Calculated band gaps for crystals of three elements

Calculated here with HSE06 in VASP 6.6.1: band gaps of 7 crystals of three elements, one row per crystal. For the structures, a prior PBEsol relaxation was used. The column for mean atomic mass is fixed by each formula and was not calculated.

```
crystal   structure  band gap (eV)  mean atomic mass (u)
OsSbS        P2_1/c          1.921                   115
SiSn3Se8       C2/m          0.000                    85
In2CdS4      spinel          2.402                    67
La5YO9           R3          5.413                    62
Zn2SeS       Pmc2_1          2.963                    60
KLuF4          R-3m          9.211                    48
NaLiBr2      P4/mmm          5.755                    47
```

- Looking down the band gap column, the values run from 0.000 eV for SiSn3Se8 to 9.211 eV for KLuF4.
- There is a general tendency for a higher mean atomic mass to come with a smaller band gap.
- Not every pair follows the tendency. The mean atomic mass of OsSbS is higher than that of SiSn3Se8 (115 u versus 85 u), while its band gap of 1.921 eV is larger than the 0.000 eV of SiSn3Se8.
- Those that contain sulfur, 3 in number, average a band gap of 2.429 eV. For the other crystals the mean is 5.095 eV.